# Band gap and electron affinity of films with (001) faces that contain oxygen from calculation

For 10 films with (001) faces that contain oxygen, the table reports band gap and electron affinity. All entries come from PW91 calculations run in GPAW. Prior to these calculations, PBE was used to relax the structures.

```
crystal,crystal structure,film,band gap (eV),electron affinity (eV)
NaLuO2(001),I4_1/amd,10.1 Å,2.77,1.52
MgO(001),rock salt,8.5 Å,3.53,1.75
MgHf2O5(001),Cmcm,10.5 Å,3.56,1.98
HfO2(001),rutile,8.1 Å,3.15,2.12
BaWO4(001),I4_1/a,9.7 Å,4.48,2.54
NbInO4(001),P2/c,10.4 Å,2.38,4.43
Ga2Ge2O7(001),C2/c,13.9 Å,2.70,4.72
SiO2(001),P4_2/mnm,4.0 Å,1.98,5.11
Ag2CO3(001),P2_1/m,15.0 Å,0.79,5.35
SnO2(001),Pbcn,10.6 Å,0.50,6.87
```

As a rule, though not always, the entries with a larger band gap show a smaller electron affinity. BaWO4(001) and NaLuO2(001) run against this tendency: BaWO4(001) has the larger band gap of the two (4.48 eV against 2.77 eV), yet its electron affinity is larger (2.54 eV against 1.52 eV). Among all entries, SnO2(001) shows the largest electron affinity (6.87 eV) and NaLuO2(001) the smallest (1.52 eV).